For 9 point defects in crystals that contain zirconium we computed the maximum shift of a host atom, outward shift of the neighbours and defect formation energy with SevenNet-l3i5 in SevenNet, and the results are collected in the table.

```
crystal    crystal structure                                             defect  max. shift of a host atom (Å)  mean outward shift of neighbours (Å)  defect formation energy (eV)
ZrHfO4                    Pc                       Zr vacancy, cell of 23 atoms                           0.38                                 0.194                          15.6
ZrSi4GeN8                I-4                Ge-on-Si antisite, cell of 28 atoms                           0.15                                 0.096                           2.4
ZrTi3O8                 Cmmm  Zr-on-Ti antisite (site 1 of 2), cell of 24 atoms                           0.14                                 0.104                          -0.6
Zr2W2C3                  R3m          W vacancy (site 1 of 2), cell of 27 atoms                           0.13                                 0.130                           3.8
ZrCr2            cubic Laves                Zr-on-Cr antisite, cell of 24 atoms                           0.11                                 0.108                           1.8
ZrTa2C3                P-3m1                       Ta vacancy, cell of 23 atoms                           0.11                                 0.078                           5.1
ZrTiSi4                 P2/c                Zr-on-Ti antisite, cell of 36 atoms                           0.10                                 0.055                           0.2
ZrHfCN                P4/mmm                        C vacancy, cell of 31 atoms                           0.05                                 0.037                           1.4
Zr4Hf                  P-6m2                Zr-on-Hf antisite, cell of 40 atoms                           0.02                                 0.008                           0.0
```

Sorted from the largest outward shift of the neighbours to the smallest outward shift of the neighbours, the list starts with the Zr vacancy in ZrHfO4 at 0.194 Å and ends with the Zr-on-Hf antisite in Zr4Hf at 0.008 Å. The outward shift of the neighbours and the maximum shift of a host atom broadly move together here. Where the outward shift of the neighbours is larger, the maximum shift of a host atom is mostly larger too. The tendency does not hold for the W vacancy in Zr2W2C3 and the Ge-on-Si antisite in ZrSi4GeN8. The outward shift of the neighbours of the W vacancy in Zr2W2C3 is larger, 0.130 Å compared with 0.096 Å, but its maximum shift of a host atom, 0.13 Å, is smaller than that of the Ge-on-Si antisite in ZrSi4GeN8, 0.15 Å.